For 8 crystals that contain bromine, the formation energy, density and volume per atom were calculated with MACE-MPA-0 using MACE 0.3.16, and the results are collected below. Unlike the other columns, the mean atomic mass is not computed but simply read off from the formula.

```
crystal,structure,formation energy (eV/atom),density (g/cm³),volume per atom (Å³),mean atomic mass (u)
KNa3Br2O,Immm,-1.52,2.6,25.703,41
Ca2BrN,R-3m,-1.50,3.5,20.647,44
K3BrCl2,P-6m2,-1.96,2.1,34.646,45
K2NbBr3Cl3,R3m,-1.59,3.0,32.069,57
Na3YBr6,Fm-3m,-1.71,2.9,36.139,64
La2Br3Cl3,P-6,-2.39,4.4,29.502,78
LaYBr6,P-6,-2.10,4.4,33.316,88
Cs2BrCl,P4/mmm,-1.95,4.0,39.573,95
```

A higher formation energy tends to come with a lower mean atomic mass in this table. Na3YBr6 does not fit this tendency. Its formation energy is higher than that of K3BrCl2 (-1.71 eV/atom against -1.96 eV/atom), yet its mean atomic mass is higher (64 u against 45 u). Take K3BrCl2 and Cs2BrCl: their formation energy hardly differs (-1.96 eV/atom versus -1.95 eV/atom), yet their mean atomic mass is 45 u and 95 u. Of all the crystals listed, Ca2BrN comes out with the highest formation energy (-1.50 eV/atom), while La2Br3Cl3 has the lowest (-2.39 eV/atom).